**Minimum direct gap and formation energy of crystals that contain oxygen**

We calculated the minimum direct gap and formation energy of 9 crystals that contain oxygen with PBEsol in Quantum ESPRESSO. The table gives the values. No calculation was needed for the mean atomic mass, which followed from the formula.

```json
[
  {"crystal": "ZrHf2TiO8", "structure": "I-42m", "mean atomic mass (u)": 52.0, "minimum direct gap (eV)": 3.5, "formation energy (eV/atom)": -3.4764},
  {"crystal": "Ba2Zr2Hf3O12", "structure": "R-3", "mean atomic mass (u)": 62.3, "minimum direct gap (eV)": 4.4, "formation energy (eV/atom)": -3.3932},
  {"crystal": "Sr2HfTiO6", "structure": "Amm2", "mean atomic mass (u)": 49.8, "minimum direct gap (eV)": 3.0, "formation energy (eV/atom)": -3.3374},
  {"crystal": "Ba2SrTi3O9", "structure": "Cm", "mean atomic mass (u)": 43.3, "minimum direct gap (eV)": 2.4, "formation energy (eV/atom)": -3.2346},
  {"crystal": "NaTi2BiO6", "structure": "R3", "mean atomic mass (u)": 42.4, "minimum direct gap (eV)": 2.8, "formation energy (eV/atom)": -2.5049},
  {"crystal": "Mg3GaInO6", "structure": "R3m", "mean atomic mass (u)": 32.1, "minimum direct gap (eV)": 2.2, "formation energy (eV/atom)": -2.3073},
  {"crystal": "BaZnSO", "structure": "Cmcm", "mean atomic mass (u)": 62.7, "minimum direct gap (eV)": 2.4, "formation energy (eV/atom)": -1.8588},
  {"crystal": "Li2Co3BiO8", "structure": "R-3m", "mean atomic mass (u)": 37.7, "minimum direct gap (eV)": 0.7, "formation energy (eV/atom)": -1.3202},
  {"crystal": "Bi2O3", "structure": "P-4b2", "mean atomic mass (u)": 93.2, "minimum direct gap (eV)": 0.5, "formation energy (eV/atom)": -0.9666}
]
```

Of the crystals in the table, Ba2Zr2Hf3O12 had the largest minimum direct gap, at 4.4 eV, and Bi2O3 the smallest minimum direct gap, at 0.5 eV. On the whole, the formation energy was lower where the minimum direct gap was larger, although the tendency was not strict. Against this tendency, Ba2Zr2Hf3O12 had a larger minimum direct gap than ZrHf2TiO8 (4.4 eV against 3.5 eV) but a formation energy that was higher (-3.3932 eV/atom against -3.4764 eV/atom). Among the crystals in the table, 3 contain hafnium. Their mean minimum direct gap came to 3.6 eV, while the remaining crystals averaged 1.8 eV.